# Table of calculated density, band gap and volume per atom for crystals of space group I4mm that contain antimony

The table below lists the density, band gap and volume per atom of 15 crystals of space group I4mm that contain antimony, calculated with PBEsol in the unnamed plane-wave code. The column for mean atomic mass is computed from the formula of each crystal and is independent of the method used.

```
crystal       density (g/cm³)  band gap (eV)  mean atomic mass (u)  volume per atom (Å³)
SnSb                     6.82          0.000                 120.2                 29.28
Ga4Bi3Sb                 8.43          0.000                 128.4                 25.29
In4BiSb3                 7.66          0.000                 129.2                 28.01
In4Bi3Sb                 8.70          0.000                 151.0                 28.84
Al4Bi3Sb                 6.47          0.000                 107.1                 27.49
Sr2Mn2ZnSb3              5.84          0.000                  89.5                 25.46
BaSrCa2Sb2O              4.74          0.531                  80.7                 28.23
BaCa3Sb2O                4.46          0.656                  73.9                 27.51
Y2BiSb3Br2O8             6.69          0.670                  65.0                 16.14
BaSr3Sb2O                5.06          0.687                  94.2                 30.95
Sr2Ca2BiSbO              5.21          0.704                  86.0                 27.40
BaSr2CaSb2O              4.81          0.800                  87.5                 30.19
Y2Bi3SbBr2O8             7.55          0.960                  75.9                 16.69
Cs4Ca4SbAs2P             3.74          1.622                  82.9                 36.80
TaSbO5                   4.92          1.927                  54.7                 18.46
```

The 8 crystals that contain oxygen have a mean band gap of 0.867 eV, compared with 0.232 eV for the remaining ones. In general, the mean atomic mass is lower where the band gap is larger, with some exceptions. One departure from the trend concerns BaSr2CaSb2O and BaCa3Sb2O. With a band gap of 0.800 eV, BaSr2CaSb2O lies above BaCa3Sb2O at 0.656 eV, but its mean atomic mass, 87.5 u, is higher than that of BaCa3Sb2O, 73.9 u.